# Maximum atomic spin moments of crystals of space group R3m that contain oxygen

For 11 crystals of space group R3m that contain oxygen, we calculated the maximum atomic spin moments with PBEsol in GPAW, and the results are gathered in the table below. The mean atomic mass follows from the formula and does not depend on the calculations.

```
crystal     max. spin moment of an atom (μB)  mean atomic mass (u)
FePO3                                   3.73                  27.0
MnAsO3                                  3.61                  35.6
CdFeSO                                  3.20                  54.1
FeSbO3                                  2.92                  45.1
Ba3Mn2IrO9                              2.47                  57.2
Ba3Mn2RhO9                              2.47                  51.3
CoO                                     1.98                  37.5
CoPdTeO                                 1.95                  77.2
VBiO3                                   1.66                  61.6
HfCrNO                                  1.08                  65.1
Co3Sn2SeO                               0.35                  72.7
```

Crystals with a larger maximum atomic spin moment mostly have a lower mean atomic mass, although this is a tendency rather than a strict rule. Not every pair follows this. Although CdFeSO has a larger maximum atomic spin moment than CoO (3.20 μB against 1.98 μB), its mean atomic mass is higher (54.1 u against 37.5 u). The 3 crystals that contain iron have a mean maximum atomic spin moment of 3.28 μB, while the others have a mean of 1.95 μB. The maximum atomic spin moment of CoO (1.98 μB) is close to that of CoPdTeO (1.95 μB). Their mean atomic mass, however, is quite different, 37.5 u for CoO and 77.2 u for CoPdTeO. For the maximum atomic spin moment, the two extremes are FePO3, at 3.73 μB, and Co3Sn2SeO, at 0.35 μB.